This table covers 16 crystals that contain niobium. Their volume per atom and minimum optical phonon frequency were calculated with PBE using SIESTA 5.4.2.

\begin{tabular}{lrrr}
\hline
crystal & structure & volume per atom (Å³) & min. optical phonon at Γ (cm⁻¹) \\
\hline
NbPS4 & I-4 & 25.8 & 95.69 \\
Ta7Nb & Im-3m & 18.3 & 87.62 \\
Ti7Nb & Im-3m & 17.4 & -118.29 \\
NbAlW & P-6m2 & 17.0 & -215.29 \\
Nb3Si & Cu3Au type & 16.9 & 194.00 \\
RbNbO3 & P4mm & 16.9 & 102.73 \\
NbMo2 & Fmmm & 16.6 & 145.13 \\
Ba2LaNbO6 & C2/m & 16.5 & 59.95 \\
NbW2Mo & P2/m & 16.5 & 142.98 \\
NbAl3 & I4/mmm & 16.1 & 161.05 \\
NbSi2 & I4/mmm & 14.9 & 263.49 \\
NbAlCo2 & P4/mmm & 13.0 & 159.40 \\
KNbH3 & cubic perovskite & 12.7 & 177.13 \\
NbCo2Cu & P4/mmm & 12.5 & 155.89 \\
LiNbO3 & R-3 & 11.5 & 166.01 \\
NbMoN2 & Pmm2 & 10.6 & 189.00 \\
\hline
\end{tabular}

In most cases, a crystal whose volume per atom is larger has a lower minimum optical phonon frequency. Compared with NbCo2Cu, Nb3Si has a larger volume per atom, 16.9 Å³ against 12.5 Å³. Even so, its minimum optical phonon frequency of 194.00 cm⁻¹ is higher than that of NbCo2Cu, 155.89 cm⁻¹.

Where a phonon frequency in the table is negative, it should be read as imaginary. The structure in that case is not stable in this form.